Using PBE in CP2K 2026.2, we obtain the volumes per atom of 13 crystals that contain silicon. The table below lists the results. The mean atomic mass in the table is not a result of the calculations but follows from the formula.

| crystal | structure | mean atomic mass (u) | volume per atom (Å³) |
|---|---|---|---|
| Si5Ge2Sn5 | Pmm2 | 73 | 27.335 |
| GaSi | zinc blende | 49 | 22.749 |
| TiNbSiGe | Pmm2 | 60 | 16.140 |
| Ta3Pt3SiGe2 | P-6 | 145 | 16.048 |
| ZrW3Si4 | Pmm2 | 94 | 15.844 |
| Ta3Co3SiGe2 | P-6 | 99 | 13.928 |
| RuSi | WC type | 65 | 13.572 |
| VSi2 | Fddd | 36 | 12.755 |
| RuSi | CsCl type | 65 | 12.741 |
| ZrSi2SnO8 | I-4m2 | 33 | 11.290 |
| ZrSiO4 | Cmmm | 31 | 10.618 |
| HfWSi2O8 | Pm | 46 | 9.918 |
| SiC2 | P3m1 | 17 | 9.011 |

Where the mean atomic mass is higher, the volume per atom is mostly larger too. An exception is Ta3Co3SiGe2: its mean atomic mass of 99 u is higher than that of GaSi (49 u), while its volume per atom of 13.928 Å³ is smaller than that of GaSi (22.749 Å³). The mean volume per atom is 10.609 Å³ among the 3 crystals that contain oxygen and 16.012 Å³ among the others.

With PBE, volumes typically come out slightly above measured values, and densities correspondingly slightly below. The calculations do not establish that all of these crystals can be made. Several of them exist only in theory.